## Computed band gaps, crystals that contain tellurium

The table lists band gaps for 17 crystals that contain tellurium, calculated with r2SCAN in GPAW. Structures were relaxed beforehand with PBEsol. Only the mean atomic mass is not computed here. It is derived from the formula.

| crystal | structure | band gap (eV) | mean atomic mass (u) |
|---|---|---|---|
| Ge4Te3Se | Pm-3m | 0.00 | 94 |
| CdPbTe2 | R-3m | 0.00 | 144 |
| NaSbTe2 | R-3m | 0.98 | 100 |
| LiYTe2 | R-3m | 1.17 | 88 |
| HgTe | wurtzite | 0.00 | 164 |
| GaAgTeSe | Pm | 0.00 | 96 |
| LiScTe2 | R-3m | 0.70 | 77 |
| GaInTeSe | Fmmm | 0.00 | 98 |
| TaTe4 | P4/mcc | 0.00 | 138 |
| Li2GePbTe4 | I-4 | 0.28 | 101 |
| Mg3Cd3Te5Se | Cm | 2.04 | 94 |
| MnCd2Te2Se | Imm2 | 0.87 | 102 |
| Cd6TeSe3S2 | P3m1 | 0.30 | 92 |
| Mg6TeSe3S2 | P3m1 | 2.05 | 48 |
| Be4TeO7 | F-43m | 2.16 | 23 |
| Ga4TeSeS2 | Pm | 1.61 | 69 |
| CdHgTeSe | R3m | 0.00 | 130 |

As a rule, though not without exceptions, a crystal with a larger band gap has a lower mean atomic mass. MnCd2Te2Se and Ge4Te3Se run against this: MnCd2Te2Se has the larger band gap (0.87 eV against 0.00 eV), yet its mean atomic mass is higher, 102 u against 94 u. Mean band gap: 1.32 eV for the 3 crystals that contain sulfur, 0.59 eV for the rest.